For each of 10 films that contain copper the table gives work function and density of states near the Fermi level from vdW-DF-C09 calculations run in SIESTA 5.4.2. Before the property calculations, each structure was relaxed with PBEsol.

```
crystal	crystal structure	film	work function (eV)	DOS within 0.2 eV of the Fermi level (states/eV per atom)
Cu3Se2(100)	P-42_1m	9.4 Å	5.59	0.681
CoCu2Ag(11-20)	P-6m2	7.8 Å	4.29	0.732
Cu2GeTe3(010)	–	13 Å, Te at the surface	4.58	0.164
Zn2NiCu(110)	Pmmm	6.3 Å	4.50	0.455
ZrCuSn2(100)	P4/nmm	4.1 Å	4.11	0.457
Al4CuRu(100)	I422	5.9 Å	4.12	0.709
NiCu(100)	C2/m	16.2 Å	5.17	1.119
Ni3CuPd2(100)	–	13 Å, Cu at the surface	4.79	1.466
CuAu5Sn6(10-10)	P-3m1	3.7 Å	4.33	0.567
ZrCu2P2(0001)	P-3m1	12.2 Å	4.71	0.181
```

Of all entries, Cu3Se2(100) reaches the largest work function, 5.59 eV, while ZrCuSn2(100) has the smallest work function, 4.11 eV. No pattern connecting work function and density of states near the Fermi level emerges from this table.